Computed lattice parameter a and density for a set of crystals of space group Immm that contain sulfur

This memo collects calculated lattice parameter a and density for 15 crystals of space group Immm that contain sulfur. The calculations were run with PBE in CP2K. The mean atomic mass is taken from the formula of each crystal and was not calculated.

```
crystal    mean atomic mass (u)   a (Å)  density (g/cm³)
Rb2PtS2                   86.03  3.6990              5.2
Mg3Zn2S5                  36.40  3.6824              3.4
LaSc2S3                   54.17  3.7960              4.4
SnBi2S3                  105.48  4.6167              6.8
Pb7Se5S2                 136.38  4.3502              7.8
Hf2SN2                    83.41  3.5086              8.4
Cd7Se5S2                  88.99  4.0226              6.4
Ge3SeS2                   60.16  3.9057              4.7
Pb3Se2S                  135.27  4.3416              7.7
Mg3SeS2                   36.00  3.7847              3.1
SnPb2S3                  104.88  4.2175              6.6
Pb3SeS2                  127.45  4.2936              7.5
SnBi2SeS2                113.29  4.5997              7.0
NbPS                      51.98  3.4639              5.3
La2ScS3                   69.83  3.9620              5.0
```

In most cases, a larger lattice parameter a goes together with a higher mean atomic mass. Compare LaSc2S3 and Hf2SN2: the lattice parameter a is larger for LaSc2S3 (3.7960 Å as opposed to 3.5086 Å), yet the mean atomic mass of LaSc2S3 is lower, at 54.17 u against 83.41 u. Averaged over the 3 crystals that contain tin, the lattice parameter a is 4.4780 Å, compared with 3.9009 Å for the rest.